Calculated change in volume per atom and distance to the site's neighbours of point defects in crystals that contain molybdenum

The following table contains calculated values of the change in volume per atom and distance to the site's neighbours for 13 point defects in crystals that contain molybdenum. The calculations were carried out in UPET with PET-OMat-S.

```
crystal       crystal structure                      defect  change in volume (%)  mean distance to neighbours (Å)
Zr3Ta3Mo2Si4               Amm2  Mn-doped, cell of 24 atoms                 −0.42                             3.04
Al10WMo                    P312  Pb-doped, cell of 36 atoms                  2.74                             2.91
Mo                          bcc                    1.85% Pb                  0.79                             2.83
Pt2WMo                     Pmm2  Cr-doped, cell of 32 atoms                 −0.60                             2.77
TiTaW2Mo4                  R-3m  Fe-doped, cell of 32 atoms                 −0.68                             2.71
MoP2                     Cmc2_1  Cd-doped, cell of 36 atoms                  2.39                             2.67
AlRu2Mo                 Heusler   W-doped, cell of 32 atoms                  0.11                             2.63
Re3MoTe4S4                  R3m  Br-doped, cell of 24 atoms                  0.32                             2.55
CrW2MoN4                  P-3m1   S-doped, cell of 32 atoms                  2.37                             2.30
VMoN2                      P3m1                      25% Fe                  0.88                             2.16
MoSiC2                   P6_3mc  Ga-doped, cell of 32 atoms                  1.46                             2.03
Re3MoO12                   Cmmm                     8.33% H                 −0.11                             1.89
Sr2NiMoO6                  I4/m                     8.33% N                  0.14                             1.89
```

Within this table, the change in volume per atom gives no clear indication of the distance to the site's neighbours. The smallest change in volume per atom is obtained for Fe-doped TiTaW2Mo4, with −0.68 %, and the largest for Pb-doped Al10WMo, with 2.74 %.